Below are calculated values of the density, band gap and mean nearest-neighbour distance for 9 crystals that contain strontium. The method is HSE06, and the program is the unnamed code.

| crystal | structure | density (g/cm³) | band gap (eV) | mean nearest-neighbour distance (Å) |
|---|---|---|---|---|
| SrF2 | fluorite | 4.25 | 8.96 | 2.52 |
| SrCaF4 | P4/nmm | 3.77 | 9.04 | 2.43 |
| SrCaF4 | P4/mmm | 3.76 | 9.00 | 2.42 |
| SrTaO3 | I4/mcm | 8.07 | 0.00 | 2.16 |
| SrSc2HfO6 | P4/mmm | 6.02 | 2.97 | 2.12 |
| SrRuO3 | I4/mcm | 6.58 | 0.00 | 2.09 |
| SrGeO3 | cubic perovskite | 6.32 | 2.08 | 2.06 |
| SrTiO3 | R3m | 5.14 | 3.56 | 2.05 |
| SrZrAl2O6 | R32 | 5.37 | 5.13 | 1.95 |

- Most crystals with a larger band gap have a lower density. The rule is not strict.
- Compare SrCaF4 (P4/nmm) with SrCaF4 (P4/mmm). The band gap is larger for SrCaF4 (P4/nmm) (9.04 eV) than for SrCaF4 (P4/mmm) (9.00 eV). Still, the density of SrCaF4 (P4/nmm) is higher, at 3.77 g/cm³ against 3.76 g/cm³.
- The 6 crystals that contain oxygen have a mean band gap of 2.29 eV. For the others, the mean is 9.00 eV.